### Calculated density, volume per atom and formation energy for crystals of space group Pm

Using SIESTA 5.4.2 and PW91, the density, volume per atom and formation energy were calculated for 8 crystals of space group Pm. The results are tabulated below.

| crystal | density (g/cm³) | volume per atom (Å³) | formation energy (eV/atom) |
|---|---|---|---|
| TiIr2WO8 | 9.318 | 11.1 | -1.73 |
| Li2Sb2SeS3 | 3.915 | 22.9 | -0.69 |
| LiSbSeS | 4.210 | 23.6 | -0.68 |
| ZnCdHg2S4 | 5.859 | 25.1 | -0.54 |
| TiIrRu2Si4 | 8.199 | 14.0 | -0.48 |
| Cd2Hg2Te3S | 6.384 | 33.8 | -0.34 |
| Al2GaSb2As | 4.346 | 28.2 | -0.27 |
| Sn2Te3Se | 5.843 | 33.1 | -0.18 |

Taken as a whole, the entries with a higher formation energy also show a larger volume per atom in most cases. A case that does not fit is the comparison of TiIrRu2Si4 (formation energy -0.48 eV/atom, volume per atom 14.0 Å³) with LiSbSeS (formation energy -0.68 eV/atom, volume per atom 23.6 Å³), where the higher formation energy is accompanied by a smaller volume per atom. The volumes per atom range from 11.1 Å³ for TiIr2WO8 to 33.8 Å³ for Cd2Hg2Te3S.